# Computed effective electron mass and minimum direct gap of crystals that contain germanium

SIESTA was used to compute the effective electron mass and minimum direct gap of 6 crystals that contain germanium with BLYP. The table collects the results. Before these calculations, the structures had been relaxed with PBE. The mean atomic mass is simply worked out from the chemical formula, not from the calculations.

| crystal | electron mass (mₑ) | mean atomic mass (u) | minimum direct gap (eV) |
|---|---|---|---|
| HfGe3F10 (Pmmm) | 0.56 | 42 | 3.087 |
| Lu2Ge2O5 (P-3m1) | 0.43 | 64 | 1.140 |
| Zr3Ge3N8 (R3) | 0.36 | 43 | 1.293 |
| Mg2TiGeO6 (R3) | 1.30 | 27 | 3.180 |
| Ge3N4 (P6_3/m) | 0.22 | 39 | 1.688 |
| Al2GeSnO6 (R3) | 0.73 | 34 | 2.022 |

Mg2TiGeO6 has the largest minimum direct gap in the table, at 3.180 eV. Lu2Ge2O5 has the smallest, at 1.140 eV. There is a clear trend. A larger minimum direct gap tends to come with a lower mean atomic mass. A few crystals may break it. The tendency does not hold for HfGe3F10 and Ge3N4. With 3.087 eV against 1.688 eV, HfGe3F10 has the larger minimum direct gap, but with 42 u against 39 u, its mean atomic mass is higher.